Values of net spin moment per atom and density of states near the Fermi level calculated for crystals that contain strontium

Listed below are the net spin moment per atom and density of states near the Fermi level of 12 crystals that contain strontium, as calculated with LDA using VASP 6.6.1. The geometries were not relaxed in these calculations but had been optimized earlier with PBEsol.

```
crystal             net moment per atom (μB)  DOS within 0.2 eV of the Fermi level (states/eV per atom)
Sr2ZrRuO6 (I4/m)                       0.203                                                      0.313
Sr2TaRuO6 (P4/mmm)                     0.076                                                      0.362
Sr2VCoO6 (P4/mmm)                      0.184                                                      0.433
Sr2FePbO6 (I4/m)                       0.309                                                      0.439
SrRuO3 (P4/mbm)                        0.290                                                      0.662
Sr2CdMoS6 (I4/m)                       0.000                                                      0.674
BaSrRu2O6 (Imm2)                       0.265                                                      0.719
SrRuO3 (I4/mcm)                        0.229                                                      0.754
SrMn2As2 (P-3m1)                       0.845                                                      0.779
BaSrRu2O6 (Fm-3m)                      0.205                                                      0.805
SrCo2P2 (I4/mmm)                       0.109                                                      0.807
Sr2NiMoSe6 (Fm-3m)                     0.080                                                      0.890
```

The net spin moment per atom is largest for SrMn2As2 (0.845 μB) and smallest for Sr2CdMoS6 (0.000 μB). A systematic dependence of the density of states near the Fermi level on the net spin moment per atom cannot be identified from these data. The net spin moment per atom of Sr2ZrRuO6 is 0.203 μB, close to the 0.205 μB of BaSrRu2O6 (Fm-3m), whereas the density of states near the Fermi level is 0.313 states/eV per atom for Sr2ZrRuO6 and 0.805 states/eV per atom for BaSrRu2O6 (Fm-3m). The calculations do not establish that each of these crystals can be made, and several are known only as hypothetical structures.